Calculated density and volume per atom for crystals of space group R3 that contain oxygen

What follows is a table of 14 crystals of space group R3 that contain oxygen. The density and volume per atom in it were calculated at the PET-OMAD-S level with UPET. Unlike the other columns, the mean atomic mass is simply worked out from the formula.

```
crystal    density (g/cm³)  volume per atom (Å³)  mean atomic mass (u)
LiV2HO6              4.022                 8.499                  20.6
MgZnSi2O6            4.495                 8.934                  24.2
LiNb2HO6             5.023                 9.579                  29.0
Sc3GaO6              4.513                11.059                  30.1
Zn2SiSnO6            6.099                10.171                  37.4
AlGa2InO6            6.220                10.072                  37.7
Li2HfMoO6            6.059                10.533                  38.4
ScAlIn2O6            5.880                11.227                  39.8
LiTi2BiO6            5.991                11.298                  40.8
Y2GaInO6             5.986                12.716                  45.8
LiTa2HO6             8.122                 9.524                  46.6
ZnCdSn2O6            6.982                12.158                  51.1
TiAg2WO6             7.904                11.417                  54.3
MgHf2CdO6            8.105                12.082                  59.0
```

Looking down the columns, crystals with a higher mean atomic mass usually also show a larger volume per atom. LiTa2HO6 and Sc3GaO6 go against the trend. The mean atomic mass is higher for LiTa2HO6 (46.6 u versus 30.1 u), but the volume per atom of LiTa2HO6 (9.524 Å³) is smaller than that of Sc3GaO6 (11.059 Å³). Splitting the table helps here: 3 crystals contain hydrogen, with a mean volume per atom of 9.201 Å³, while the others average 11.061 Å³.